## Results for sheets that contain niobium: mean nearest-neighbour distance and work function

You'll find 13 sheets that contain niobium listed below together with their mean nearest-neighbour distance and work function, each calculated with PBEsol using GPAW.

```
crystal	mean nearest-neighbour distance (Å)	work function (eV)
NbW3Te8	2.7167	4.8
Nb2Te3Se	2.6673	5.1
HfNbSe4	2.6073	5.0
Nb2Te2SeS	2.5657	5.1
Nb2TeSe2S	2.5418	5.4
NbW3Se8	2.5305	5.3
Nb2PdSe6	2.5171	5.2
NbPtSe2S2	2.4531	5.0
NbWSe2S2	2.4508	5.7
HfNbMoS6	2.4427	5.5
NbW3S8	2.4014	5.8
NbMoO4	2.0261	7.4
NbW3O8	2.0219	7.0
```

In most cases a larger mean nearest-neighbour distance goes with a smaller work function, although there are exceptions. Nb2TeSe2S goes against this: its mean nearest-neighbour distance is larger than that of NbPtSe2S2 (2.5418 Å against 2.4531 Å), yet its work function is larger (5.4 eV against 5.0 eV). Split the table into the 8 crystals that contain selenium and the rest, and the mean work function is 5.2 eV in the first group and 6.1 eV in the second.